The table lists the maximum atomic spin moment, density and mean nearest-neighbour distance of 10 crystals that contain cerium, calculated with PBE in VASP.

| crystal | max. spin moment of an atom (μB) | density (g/cm³) | mean nearest-neighbour distance (Å) |
|---|---|---|---|
| Ba2CeNbO6 (P4/mmm) | 0.3 | 6.19 | 2.2538 |
| CeNO4 (Cmcm) | 0.5 | 3.55 | 1.5673 |
| CeB2C2 (P4/mbm) | 0.6 | 5.66 | 1.7767 |
| CeSi (Pnma) | 0.7 | 6.00 | 2.7547 |
| CeCuAgGe2 (I-4m2) | 0.8 | 7.86 | 2.6651 |
| CeYZn2Cu2P4 (Pm) | 0.8 | 5.54 | 2.4861 |
| CeCuBi (half-Heusler) | 0.8 | 8.86 | 2.9290 |
| Ce2Sb (I4/mmm) | 0.9 | 7.57 | 3.2094 |
| LaCeH6 (R-3m) | 0.9 | 5.69 | 2.3567 |
| CeH3O3 (P6_3/m) | 1.0 | 4.51 | 1.1998 |

The largest maximum atomic spin moment in the table belongs to CeH3O3, the smallest maximum atomic spin moment to Ba2CeNbO6. No tendency connects the maximum atomic spin moment with the mean nearest-neighbour distance among these crystals. Averaged over the 3 crystals that contain oxygen, the maximum atomic spin moment is 0.6 μB. Over the remaining crystals it is 0.8 μB.

These calculations leave open whether all the crystals can be made, and a number of them exist only on paper.